## Summary of computed elastic constant C12 and shear modulus for crystals that contain titanium

For 13 crystals that contain titanium, the elastic constant C12 and shear modulus were calculated with MACE-MPA-0 using MACE 0.3.16. The results are given in the table below.

| crystal | structure | C12 (GPa) | shear modulus (GPa) |
|---|---|---|---|
| Ti3Nb3C2N4 | P3m1 | 186.73 | 138 |
| TiNiSi2 | P4/mmm | 164.32 | 65 |
| TiMo3C4 | P-6m2 | 256.95 | 132 |
| TiNbCo8W2 | R3m | 170.79 | 89 |
| Rb4TiSe4 | P-43m | 6.86 | 8 |
| BaSrHfTiO6 | P4_2/mmc | 100.45 | 101 |
| TiAl3 | I4/mmm | 118.31 | 86 |
| TiO2 | P4_2/mnm | 166.79 | 104 |
| TiRuSi4 | R-3m | 87.36 | 39 |
| TiTa3VC5 | I4mm | 241.87 | 214 |
| Ti6ZnAlC2 | P4/mmm | 80.23 | 80 |
| TiB | rock salt | 77.31 | 100 |
| TiIr2Mo5 | P-4m2 | 145.74 | 66 |

With 256.95 GPa, TiMo3C4 showed the highest elastic constant C12 of all entries. At the other end, the elastic constant C12 of Rb4TiSe4 was 6.86 GPa. In most cases, a higher elastic constant C12 was accompanied by a higher shear modulus. Compared with TiB, TiNiSi2 had a higher elastic constant C12 (164.32 GPa against 77.31 GPa) but a lower shear modulus (65 GPa against 100 GPa), contrary to the trend. The mean elastic constant C12 was 191.44 GPa among the 4 crystals that contain carbon and 115.33 GPa among those that did not.